# Calculated band gaps for crystals that contain sulfur

Calculated with mBJ in VASP: band gaps of 11 crystals that contain sulfur. All crystals were relaxed with PBE first. Mean atomic masses come from the formulas, not from the calculations.

| crystal | structure | mean atomic mass (u) | band gap (eV) |
|---|---|---|---|
| Zn2TeS | P3m1 | 73 | 1.67 |
| GeAs2Te3S | Imm2 | 91 | 0.00 |
| Sn2SeS3 | R-3m | 69 | 1.46 |
| InAgSeS | I2_12_12_1 | 83 | 1.16 |
| Cs2CdAu4S4 | Ibam | 118 | 3.06 |
| CdHg4Te4S | Imm2 | 146 | 0.18 |
| Cd6Te2SeS3 | P3m1 | 92 | 1.07 |
| CaZn3S4 | Amm2 | 46 | 3.61 |
| GeS | rock salt | 52 | 0.28 |
| Mg4SO3 | Pm-3m | 22 | 5.39 |
| MgZnS2 | Pmc2_1 | 38 | 4.21 |

Mg4SO3 has the largest band gap in the table, 5.39 eV. GeAs2Te3S has the smallest, 0.00 eV. As a rule, where the band gap is larger, the mean atomic mass is lower. Cs2CdAu4S4 and GeS go against this. Cs2CdAu4S4 has the larger band gap (3.06 eV against 0.28 eV), yet its mean atomic mass is higher: 118 u against 52 u. Split the table into the 4 crystals that contain tellurium and the rest. The mean band gap is 0.73 eV in the first group and 2.74 eV in the second.